r2SCAN calculations in VASP 6.6.1 supply the minimum direct gap, mean nearest-neighbour distance, isotopically pure lattice thermal conductivity at 300 K and formation energy for the 6 crystals that contain zinc of this table.

\begin{tabular}{lrrrrr}
\hline
crystal & structure & minimum direct gap (eV) & mean nearest-neighbour distance (Å) & lattice thermal conductivity at 300 K, single isotopes (W/(m K)) & formation energy (eV/atom) \\
\hline
Zn2BeTeSe2 & P3m1 & 1.87 & 2.3759 & 18.2 & -0.734 \\
Zn2HgS3 & R3m & 1.11 & 2.3645 & 2.2 & -0.683 \\
Zn2BeS3 & R3m & 3.44 & 2.2165 & 19.2 & -1.021 \\
CsZnAs & P-6m2 & 0.81 & 2.9124 & 3.1 & -0.569 \\
Mg3ZnO4 & Cmmm & 4.24 & 2.0958 & 21.2 & -2.672 \\
KLiZnTe2 & I-4m2 & 2.11 & 2.9289 & 1.2 & -1.014 \\
\hline
\end{tabular}

At 4.24 eV, the minimum direct gap of Mg3ZnO4 is the largest in the table. That of CsZnAs, at 0.81 eV, is the smallest. The order by minimum direct gap is the exact reverse of the order by formation energy, without exception.